The following table presents the minimum optical phonon frequency, elastic constant C44, density and elastic constant C11 of 14 crystals that contain copper, as calculated with PBE using CP2K 2026.2.

| crystal | structure | min. optical phonon at Γ (cm⁻¹) | C44 (GPa) | density (g/cm³) | C11 (GPa) |
|---|---|---|---|---|---|
| LiCuHBr | R3m | 109.4 | 6 | 3.640 | 45.00 |
| GaCd2CuS4 | I-42m | 65.9 | 32 | 4.440 | 77.42 |
| HfCu2HgS4 | I-42m | 39.4 | 19 | 6.066 | 80.65 |
| SrCuSb | half-Heusler | 106.2 | 3 | 5.649 | 95.98 |
| CuAuSnBi | P3m1 | 67.8 | 27 | 10.498 | 96.57 |
| NiCu2 | fluorite | 174.1 | 11 | 7.410 | 118.40 |
| Al4CuPt | P4/mmm | 107.3 | 45 | 5.912 | 166.73 |
| Al2NiCu | P4/mmm | 144.0 | 106 | 5.748 | 175.51 |
| Al2CuRh | Heusler | 126.7 | 94 | 6.734 | 176.27 |
| ScInCu2O4 | P-3m1 | 40.1 | 19 | 5.287 | 181.09 |
| ScGaCu2O4 | P-3m1 | 38.0 | 26 | 5.144 | 197.89 |
| Al3CuPt | P3m1 | 116.9 | 67 | 7.123 | 204.06 |
| Al2CuIr | P4/mmm | 98.6 | 108 | 9.487 | 233.94 |
| Al2CuRu | P4/mmm | 149.0 | 100 | 6.725 | 244.92 |

The table shows a tendency for the elastic constant C44 to increase along with the elastic constant C11, such that crystals with a higher elastic constant C11 mostly have a higher elastic constant C44. One deviation concerns NiCu2 and GaCd2CuS4. The elastic constant C11 is higher for NiCu2, at 118.40 GPa against 77.42 GPa, but the elastic constant C44 of NiCu2, 11 GPa, is lower than that of GaCd2CuS4, 32 GPa. A further exception is found for ScInCu2O4 and Al4CuPt: ScInCu2O4 has the higher elastic constant C11 of the two (181.09 GPa against 166.73 GPa), yet its elastic constant C44 of 19 GPa is lower than that of Al4CuPt (45 GPa).

It is known that PBE commonly overestimates volumes by a small margin and correspondingly underestimates densities. Whether each of these crystals can be made is not settled by calculations of this type, and some have so far been described only on paper.